# Calculated maximum shift of a host atom, gap between filled and empty levels and outward shift of the neighbours of point defects in crystals that contain magnesium

Below are the maximum shift of a host atom, gap between filled and empty levels and outward shift of the neighbours for 11 point defects in crystals that contain magnesium. I obtained every value from PBEsol calculations run in VASP 6.6.1.

```
crystal    crystal structure                                               defect  max. shift of a host atom (Å)  gap between filled and empty levels (eV)  mean outward shift of neighbours (Å)
MgO                 wurtzite                         Mg vacancy, cell of 35 atoms                           0.32                                     0.000                                  0.23
Mg2Zn3O5                  Cm           Zn vacancy (site 2 of 3), cell of 29 atoms                           0.23                                     0.000                                  0.22
Mg2SiGeO6                 Cm           Mg vacancy (6-fold site), cell of 29 atoms                           1.43                                     0.541                                  0.19
MgHgTe2                  R3m                  Te-on-Hg antisite, cell of 28 atoms                           0.29                                     0.686                                  0.17
MgZnCd2O4                R3m                  Cd-on-Zn antisite, cell of 32 atoms                           0.24                                     0.203                                  0.17
Mg2TiGeO6                 R3                  Mg-on-Ge antisite, cell of 40 atoms                           0.17                                     0.017                                  0.13
Mg2SiO4               spinel                  Si-on-Mg antisite, cell of 28 atoms                           0.32                                     1.649                                  0.08
MgZnW2O8                  P2     Zn-on-W antisite (site 1 of 2), cell of 24 atoms                           0.14                                     0.000                                  0.08
MgSiO3                  C2/m  O vacancy (next to 1 Mg and 2 Si), cell of 29 atoms                           0.10                                     2.385                                 -0.04
MgZn3O4                Pm-3m           O vacancy (next to 6 Zn), cell of 31 atoms                           0.08                                     1.570                                 -0.08
MgZn2O3               Cmc2_1            O vacancy (site 2 of 3), cell of 23 atoms                           0.28                                     1.478                                 -0.11
```

As far as I can see, the gap between filled and empty levels tends to run against the outward shift of the neighbours: where the outward shift of the neighbours is larger, the gap between filled and empty levels is usually smaller. The trend does not hold for the Mg vacancy in Mg2SiGeO6 and the Zn-on-W antisite in MgZnW2O8. Although the outward shift of the neighbours of the Mg vacancy in Mg2SiGeO6 is larger (0.19 Å compared with 0.08 Å), its gap between filled and empty levels of 0.541 eV is larger than the 0.000 eV of the Zn-on-W antisite in MgZnW2O8. The Mg vacancy in MgO comes out with the largest outward shift of the neighbours in the table, 0.23 Å, while the smallest outward shift of the neighbours, -0.11 Å, belongs to the O vacancy in MgZn2O3.